Calculated values of net spin moments per atom for 13 crystals that contain selenium follow. Method: LDA. Program: GPAW. All structures had been relaxed with rev-vdW-DF2 prior to the calculations. Unlike the other columns, the mean atomic mass follows directly from the formula.

```
crystal    structure  mean atomic mass (u)  net moment per atom (μB)
VPtTe2Se2      P-6m2                 109.9                     0.024
Zr2HfVSe8       P2/m                  87.0                     0.093
MnAsSe3         C2/m                  73.4                     0.000
VTeSe          P-3m1                  85.8                     0.280
FeSe            Cmme                  67.4                     0.000
HfVSe4         P-3m1                  90.9                     0.174
ReMoTeSe3       P3m1                 107.8                     0.000
MnSbSe3         C2/m                  82.7                     0.000
NiSnP2Se6         C2                  71.3                     0.156
V4Te5Se3        P3m1                  89.9                     0.172
MoSe2           Pa-3                  84.6                     0.501
VReSe2S2       P-6m2                  76.5                     0.075
V2PtSnSe8       P3m1                  87.3                     0.189
```

Sorting by the net spin moment per atom gives no recognizable order in the mean atomic mass.

Not all crystals here are known to be makeable. Some exist only as calculated structures.